Listed below are the c-axis product of resistivity and mean free path, basal-plane Drude plasma energy and volume per atom of 15 crystals of space group P-6m2, as calculated using r2SCAN and the unnamed code.

| crystal | c-axis product of resistivity and mean free path (×10⁻¹⁶ Ω m²) | basal-plane Drude plasma energy (eV) | volume per atom (Å³) |
|---|---|---|---|
| TaNbGe2 | 8.191 | 3.94 | 21.882 |
| AuPd2Sn | 14.261 | 4.66 | 18.144 |
| In2Ni3Sn | 7.192 | 3.04 | 17.003 |
| TiAl2Ag | 40.644 | 4.45 | 16.288 |
| ZrTaCu2 | 20.442 | 4.38 | 16.163 |
| In2Ni3Pd | 15.566 | 3.99 | 16.065 |
| HfTaCu2 | 11.652 | 4.68 | 16.018 |
| IrMo3 | 8.978 | 6.89 | 15.352 |
| Mo2AsP | 9.292 | 4.88 | 15.246 |
| TiTaCu2 | 8.600 | 4.32 | 14.786 |
| Zn3Pt | 9.331 | 6.53 | 14.485 |
| NiRu5 | 6.962 | 7.64 | 13.094 |
| W2SiC | 10.641 | 3.54 | 12.549 |
| ZrTaN2 | 7.799 | 3.59 | 11.235 |
| TiNb2CN2 | 12.213 | 4.31 | 10.718 |

The basal-plane Drude plasma energy ranges from 3.04 eV for In2Ni3Sn to 7.64 eV for NiRu5. The volume per atom and the basal-plane Drude plasma energy appear to be unrelated in this table. Descending the group, the basal-plane Drude plasma energy grows steadily (TiTaCu2 4.32 eV, ZrTaCu2 4.38 eV, HfTaCu2 4.68 eV).